**Computed volume per atom and band gap for a set of crystals of the CsCl type that contain selenium**

Listed in this table are 7 crystals of the CsCl type that contain selenium, together with their volume per atom and band gap. All values were calculated with PBEsol using VASP.

```
crystal  volume per atom (Å³)  band gap (eV)
InSe                    22.55           0.00
PbSe                    25.47           0.00
BaSe                    29.96           1.11
SnSe                    23.35           0.00
CaSe                    23.29           0.62
SrSe                    26.60           1.20
TiSe                    15.75           0.00
```

Taken as a whole, the table shows a larger band gap for crystals whose volume per atom is larger. Compare PbSe and CaSe: the volume per atom is larger for PbSe (25.47 Å³ against 23.29 Å³), whereas the band gap of PbSe is smaller (0.00 eV against 0.62 eV). This does not follow the tendency. In the series CaSe 23.29 Å³, SrSe 26.60 Å³, BaSe 29.96 Å³, only one element changes, descending one group of the periodic table, and the volume per atom increases at each step.